### Sheets that contain tungsten: electron affinity, band gap and ionisation energy

Here we compare 10 sheets that contain tungsten. We calculate their electron affinity, band gap and ionisation energy with HSE06@PBE, using GPAW. The calculations start from crystal structures that PBE+D3(BJ) has already relaxed.

| crystal | form | electron affinity (eV) | band gap (eV) | ionisation energy (eV) |
|---|---|---|---|---|
| WTeSe | 4 layers | 3.2 | 1.044 | 4.24 |
| W2TeSe3 | 2 layers | 3.1 | 1.482 | 4.62 |
| WMoTe4 | single layer | 3.2 | 1.642 | 4.86 |
| WSe2 | turned 180°, Se over Se | 3.3 | 1.990 | 5.29 |
| WS2 | turned 180°, S over W | 3.6 | 1.885 | 5.48 |
| Au2WS4 | 2 layers | 3.9 | 1.546 | 5.48 |
| W2MoSe2S4 | single layer | 3.4 | 2.325 | 5.70 |
| WMo2Se2S4 | single layer | 3.5 | 2.294 | 5.75 |
| WMoO4 | 2 layers | 5.0 | 1.757 | 6.73 |
| ZnWO4 | single layer | 3.5 | 5.468 | 8.98 |

Where the band gap is larger, the ionisation energy tends to be higher too. Compare WSe2 and WMoO4. The band gap of WSe2 is larger, 1.990 eV against 1.757 eV, but its ionisation energy is lower: 5.29 eV against 6.73 eV. Of all entries, ZnWO4 shows the highest ionisation energy (8.98 eV), while WTeSe shows the lowest ionisation energy (4.24 eV).